## Calculated effective hole mass, mean nearest-neighbour distance and minimum direct gap of crystals that contain selenium

For each of 19 crystals that contain selenium, the table gives the effective hole mass, mean nearest-neighbour distance and minimum direct gap as calculated with r2SCAN+D3(BJ) in VASP.

```
crystal,structure,hole mass (mₑ),mean nearest-neighbour distance (Å),minimum direct gap (eV)
Mo4Se7S,P3m1,1.10,2.506,1.0
MoTeSe,P6_3mc,1.06,2.597,1.3
W2Mo2Se7S,Pm,0.87,2.496,1.4
WMoSe3S,Pm,0.85,2.465,1.4
W2Se3S,C2/m,0.79,2.466,1.5
Sn3SeS5,P3m1,0.56,2.586,1.7
ZrHf2Se6,C2/m,0.55,2.664,0.8
SiSn3Se4S4,P-3m1,0.52,2.574,1.0
GeSnSe2S2,P3m1,0.48,2.550,0.9
ZrSn2Se3S3,Cm,0.43,2.601,1.0
Ga7InSe7S,P3m1,0.35,2.457,1.3
Ga8Te3Se3S2,Pm,0.33,2.450,1.1
ZrHfSe4,C2/m,0.32,2.667,0.7
ZrHf3Se3S5,Pm,0.32,2.568,1.1
Ga6In2Te3Se5,P3m1,0.28,2.532,0.9
Ga2InTeSe2,Cm,0.26,2.530,0.9
Bi4As2Se3,P-3m1,0.25,2.890,0.5
BiSbTe2Se,P2_1/m,0.14,2.967,0.4
GaTlSeS,P-6m2,0.12,2.517,0.3
```

No crystal in the table exceeds Mo4Se7S in effective hole mass (1.10 mₑ), and none falls below GaTlSeS (0.12 mₑ). The table shows a broad positive relation between minimum direct gap and effective hole mass: a larger minimum direct gap usually accompanies a larger effective hole mass. The trend does not hold for ZrHf3Se3S5 relative to ZrHf2Se6: minimum direct gap 1.1 eV against 0.8 eV, effective hole mass 0.32 mₑ against 0.55 mₑ. The crystal with the larger minimum direct gap thus has the smaller effective hole mass. Crystals that contain molybdenum (4 in the table) average 0.97 mₑ in effective hole mass, against 0.38 mₑ for the others.